The table covers 18 point defects in crystals that contain platinum. Its columns give the maximum shift of a host atom, defect formation energy and outward shift of the neighbours. Every value comes from a calculation with PET-OMAD-S in UPET 0.3.1.

\begin{tabular}{lrrrrr}
\hline
crystal & crystal structure & defect & max. shift of a host atom (Å) & defect formation energy (eV) & mean outward shift of neighbours (Å) \\
\hline
AlCuPt2 & P4/mmm & Pt vacancy, cell of 31 atoms & 0.1 & 2.0 & -0.05 \\
PdPtSiGe & Pmn2\_1 & Pt-on-Ge antisite, cell of 32 atoms & 0.3 & 0.7 & 0.04 \\
TaPt4MoSi6 & Pm & Si vacancy (site 1 of 6), cell of 23 atoms & 0.1 & 2.7 & -0.04 \\
PtIrSi2 & P2\_1/m & Pt-on-Ir antisite, cell of 32 atoms & 0.1 & 0.0 & 0.02 \\
Pt4SiGe & Cmmm & Si-on-Ge antisite, cell of 24 atoms & 0.1 & -1.1 & -0.05 \\
TiPtSi2 & Pm & Pt vacancy (next to 4 Pt and 6 Si), cell of 31 atoms & 0.2 & 2.0 & -0.08 \\
PtTeSe & P3m1 & Te-on-Pt antisite, cell of 27 atoms & 0.3 & 1.4 & 0.26 \\
GaPt5P & P4/mmm & Ga-on-Pt antisite (11-fold site), cell of 28 atoms & 0.2 & 0.3 & 0.15 \\
CuPt7 & Fm-3m & Pt vacancy (next to 2 Cu and 10 Pt), cell of 31 atoms & 0.1 & 1.3 & -0.05 \\
PdPtSi & half-Heusler & Si-on-Pt antisite, cell of 24 atoms & 0.0 & 2.0 & 0.04 \\
PdPtSi2 & P2\_1/m & Pd vacancy, cell of 31 atoms & 0.2 & 1.9 & -0.09 \\
LiMg2Pt & Heusler & Pt vacancy, cell of 31 atoms & 0.1 & 2.8 & 0.03 \\
NiPt3Si3Ge & Pm & Si-on-Ge antisite, cell of 32 atoms & 0.1 & -0.5 & -0.06 \\
Al6Pt3Ir & P3m1 & Pt vacancy (site 2 of 3), cell of 29 atoms & 0.1 & 3.0 & 0.00 \\
PtS & P4\_2/mmc & Pt vacancy, +1.5\% biaxial strain in the (001) plane, cell of 31 atoms & 0.1 & 1.7 & -0.01 \\
La8Pt5Ir & I-4 & La vacancy (next to 3 Pt), cell of 27 atoms & 0.8 & 1.8 & 0.42 \\
BaPtP & P2\_13 & P vacancy, cell of 23 atoms & 0.3 & 2.8 & 0.34 \\
PdPt7Si7Ge & Pm & Pt vacancy (site 5 of 7), cell of 31 atoms & 0.4 & 1.9 & -0.11 \\
\hline
\end{tabular}

For the La vacancy in La8Pt5Ir, the outward shift of the neighbours is 0.42 Å. No other crystal here reaches that. At the other end stands the Pt vacancy in PdPt7Si7Ge, with -0.11 Å. The table shows no clear relation between the outward shift of the neighbours and the maximum shift of a host atom. 9 crystals in the table contain silicon. Their mean outward shift of the neighbours is -0.04 Å. The others average 0.12 Å.

Each defect is neutral. Its energy assumes that atoms go to or come from the pure elements.